### Table of maximum atomic spin moment and work function for films with (100) faces

Calculations with PBE in VASP 6.6.1 supply the maximum atomic spin moment and work function of the 12 films with (100) faces shown below.

| crystal | crystal structure | film | max. spin moment of an atom (μB) | work function (eV) |
|---|---|---|---|---|
| CeRuPO(100) | P4/nmm | 6.0 Å | 0.568 | 3.7 |
| NiPd(100) | C2/m | 4.3 Å | 0.909 | 5.1 |
| AlCo(100) | Pmmn | 9.4 Å | 1.029 | 4.3 |
| NbVO4(100) | P-42_1m | 4.7 Å | 1.728 | 5.2 |
| Co4NiRh2(100) | Imm2 | 3.9 Å | 1.971 | 4.5 |
| CoPd(100) | C2/m | 8.7 Å | 1.983 | 4.9 |
| LiFeAs(100) | – | 8 Å, Li at the surface | 2.127 | 4.1 |
| Fe7Ru2C3(100) | – | 8 Å, Ru at the surface | 2.757 | 4.2 |
| Fe4Ni(100) | C2/m | 17.5 Å | 2.843 | 4.1 |
| CaMnSi(100) | P4/nmm | 3.9 Å | 3.120 | 2.6 |
| Mn2FeSn(100) | Ama2 | 8.6 Å | 3.478 | 4.4 |
| FeCl2(100) | rutile | 14.8 Å | 3.543 | 5.8 |

The values of work function lie between 2.6 eV, found for CaMnSi(100), and 5.8 eV, found for FeCl2(100). For the crystals listed, knowledge of the maximum atomic spin moment gives little indication of the work function. Mn2FeSn(100) and FeCl2(100) have nearly the same maximum atomic spin moment (3.478 μB and 3.543 μB) but clearly different values of work function (4.4 eV and 5.8 eV).